# Band gap and ionisation energy of films that contain strontium

Below are the band gap and ionisation energy for 10 films that contain strontium. All values come from PBEsol calculations that I ran in the unnamed plane-wave code.

```json
[
  {"crystal": "SrCa2F6(10-10)", "crystal structure": "P-3m1", "film": "13.6 Å", "band gap (eV)": 5.8, "ionisation energy (eV)": 7.11},
  {"crystal": "SrGeF6(110)", "crystal structure": "Fm-3m", "film": "11.9 Å", "band gap (eV)": 4.9, "ionisation energy (eV)": 8.18},
  {"crystal": "SrN6(010)", "crystal structure": "Fddd", "film": "11.5 Å", "band gap (eV)": 3.4, "ionisation energy (eV)": 5.66},
  {"crystal": "Sr4Ca6S5F10(11-20)", "crystal structure": "–", "film": "10 Å, Sr at the surface", "band gap (eV)": 2.8, "ionisation energy (eV)": 4.05},
  {"crystal": "SrCaO4(100)", "crystal structure": "I422", "film": "9.7 Å", "band gap (eV)": 2.4, "ionisation energy (eV)": 3.78},
  {"crystal": "Sr2TiO4(100)", "crystal structure": "I4/mmm", "film": "7.7 Å", "band gap (eV)": 2.4, "ionisation energy (eV)": 4.06},
  {"crystal": "BaSrZn2S2O2(010)", "crystal structure": "Amm2", "film": "7.7 Å", "band gap (eV)": 2.0, "ionisation energy (eV)": 4.68},
  {"crystal": "SrCaZn4P4(010)", "crystal structure": "C2/m", "film": "8.0 Å", "band gap (eV)": 1.2, "ionisation energy (eV)": 4.06},
  {"crystal": "SrNiO3(10-10)", "crystal structure": "P6_3mc", "film": "18.5 Å", "band gap (eV)": 1.1, "ionisation energy (eV)": 4.14},
  {"crystal": "SrBi2O6(11-20)", "crystal structure": "P-31m", "film": "5.6 Å", "band gap (eV)": 1.0, "ionisation energy (eV)": 7.11}
]
```

Comparing ionisation energy with band gap across these crystals gives no recognisable trend. No crystal in the table exceeds SrGeF6(110) in ionisation energy (8.18 eV), and none falls below SrCaO4(100) (3.78 eV). Crystals that contain fluorine (3 of them) average 6.45 eV in ionisation energy, while the remaining ones average 4.78 eV.